# Crystals that contain arsenic and their density and effective hole mass

This page gathers density and effective hole mass for 11 crystals that contain arsenic. None of these numbers are measured. They come from r2SCAN+D3(BJ) calculations run in GPAW 26.7.0.

| crystal | density (g/cm³) | hole mass (mₑ) |
|---|---|---|
| Ga2BAs2P (Imm2) | 4.97 | 0.19 |
| LiZnAs (half-Heusler) | 4.86 | 0.17 |
| AlBSbAs (R3m) | 4.76 | 0.22 |
| Ga2AsP (P-4m2) | 4.76 | 0.18 |
| Al2GaAs2P (I-4m2) | 3.86 | 0.27 |
| B3AsP2 (I-4m2) | 3.85 | 0.25 |
| Al2BAs2P (I-4m2) | 3.62 | 0.28 |
| CaMg2As2 (P-3m1) | 3.46 | 0.29 |
| Al3As2P (P3m1) | 3.32 | 0.30 |
| Al2AsP (R3m) | 3.09 | 0.31 |
| Al3AsP2 (Imm2) | 2.86 | 0.37 |

If you compare pairs of crystals, the one with the higher density mostly has the smaller effective hole mass. An example that breaks the pattern: Ga2BAs2P (density 4.97 g/cm³, effective hole mass 0.19 mₑ) and LiZnAs (density 4.86 g/cm³, effective hole mass 0.17 mₑ). Although the density of Ga2BAs2P is higher, its effective hole mass is larger. Taking only the 3 crystals that contain gallium, the mean density comes to 4.53 g/cm³. The rest of the table gives 3.73 g/cm³. The highest density in the table belongs to Ga2BAs2P (4.97 g/cm³). The lowest density belongs to Al3AsP2 (2.86 g/cm³).